# Crystals of space group Pmm2 that contain oxygen: effective electron mass, static permittivity and maximum zone-centre phonon frequency without LO shift

Listed here are 6 crystals of space group Pmm2 that contain oxygen with their effective electron mass, static permittivity and maximum zone-centre phonon frequency without LO shift, calculated with PBEsol in VASP.

| crystal | electron mass (mₑ) | static relative permittivity | max. phonon at Γ, no LO shift (cm⁻¹) |
|---|---|---|---|
| RbYSO | 0.4 | 7 | 424.47 |
| ZrHfSO3 | 0.6 | 24 | 612.31 |
| Zr3HfO8 | 0.8 | 52 | 684.36 |
| Li2TaNbO6 | 0.5 | 36 | 873.80 |
| NaYSO | 0.4 | 7 | 437.05 |
| BaZr2SnO6 | 0.8 | 73 | 697.18 |

- The highest maximum zone-centre phonon frequency without LO shift in the table is that of Li2TaNbO6, 873.80 cm⁻¹. The lowest is that of RbYSO, 424.47 cm⁻¹.
- In general, a higher static permittivity goes with a higher maximum zone-centre phonon frequency without LO shift, with some exceptions.
- Compare Zr3HfO8 and Li2TaNbO6. The static permittivity is 52 for Zr3HfO8 and 36 for Li2TaNbO6. The maximum zone-centre phonon frequency without LO shift of Zr3HfO8, 684.36 cm⁻¹, is nevertheless lower than that of Li2TaNbO6, 873.80 cm⁻¹.
- Averaged over the 3 crystals that contain sulfur, the maximum zone-centre phonon frequency without LO shift is 491.28 cm⁻¹. The other crystals average 751.78 cm⁻¹.